The table below lists the mean nearest-neighbour distance and maximum atomic spin moment of 15 crystals that contain vanadium, calculated with r2SCAN+D3(BJ) in the unnamed code. The column for mean atomic mass needs no calculation, since it follows from the chemical formula. Calculations of this kind do not show whether all of these crystals can be made, and some of them exist only on paper.

| crystal | mean atomic mass (u) | mean nearest-neighbour distance (Å) | max. spin moment of an atom (μB) |
|---|---|---|---|
| VO2 (P4_2/mnm) | 28 | 1.91 | 1.0 |
| VMoO5 (P4/n) | 32 | 1.72 | 0.6 |
| YV3O6 (R3) | 34 | 1.99 | 1.6 |
| VClO (Pmmn) | 34 | 2.09 | 1.5 |
| V2S5 (C2/c) | 37 | 2.14 | 1.8 |
| VS2 (P6_3/mmc) | 38 | 2.35 | 1.0 |
| V3GeS8 (Immm) | 40 | 2.32 | 1.4 |
| ZrHfNbVO8 (I-4) | 45 | 1.95 | 1.5 |
| V3ReS8 (Pmm2) | 50 | 2.34 | 0.9 |
| VSnS4 (C2/m) | 50 | 2.43 | 1.1 |
| VSe2 (P6_3/mmc) | 70 | 2.49 | 1.1 |
| VW3Se2S6 (P3m1) | 79 | 2.41 | 0.9 |
| ZrHfV2Se8 (C2/m) | 84 | 2.56 | 1.5 |
| VPtSe3S (P3m1) | 86 | 2.47 | 1.4 |
| VTe2 (P6_3/mmc) | 102 | 2.70 | 1.3 |

Among these crystals, VTe2 has the largest mean nearest-neighbour distance, at 2.70 Å, and VMoO5 the smallest, at 1.72 Å. As a rule, though with some exceptions, the crystals with the larger mean nearest-neighbour distances also have the higher mean atomic masses. Not every pair follows the pattern. For V2S5 and ZrHfNbVO8, the mean nearest-neighbour distances are 2.14 Å and 1.95 Å, so V2S5 has the larger mean nearest-neighbour distance, yet the mean atomic masses are 37 u and 45 u, and the mean atomic mass of V2S5 is the lower one.